Here are calculated values for 9 crystals that contain sulfur, covering minimum direct gaps, obtained with G0W0@PBE using ABINIT. Before these calculations, all structures had been relaxed with PBEsol. The mean atomic mass given in the table is derived from the formula alone.

| crystal | minimum direct gap (eV) | mean atomic mass (u) |
|---|---|---|
| ZnHgS2 (P3m1) | 1.059 | 82.52 |
| LiAuH2S2 (Pm) | 1.644 | 45.01 |
| BaTiSO2 (P4/mmm) | 1.724 | 49.85 |
| MgZnSeS (P3m1) | 2.958 | 50.18 |
| Mg3SeS2 (P-6m2) | 3.226 | 36.00 |
| ZnS (zinc blende) | 3.333 | 48.72 |
| MgZnS2 (P-4m2) | 4.002 | 38.45 |
| Ca3SeS2 (P-6m2) | 4.144 | 43.89 |
| SiS2 (I-42d) | 4.380 | 30.74 |

On the whole, a larger minimum direct gap goes along with a lower mean atomic mass in this set. One pair that goes against the trend is MgZnSeS and LiAuH2S2. The minimum direct gap is 2.958 eV for MgZnSeS and 1.644 eV for LiAuH2S2, while the mean atomic mass is 50.18 u and 45.01 u, so the mean atomic mass of MgZnSeS is higher despite its larger minimum direct gap. Of all the entries, SiS2 shows the largest minimum direct gap (4.380 eV) and ZnHgS2 the smallest (1.059 eV).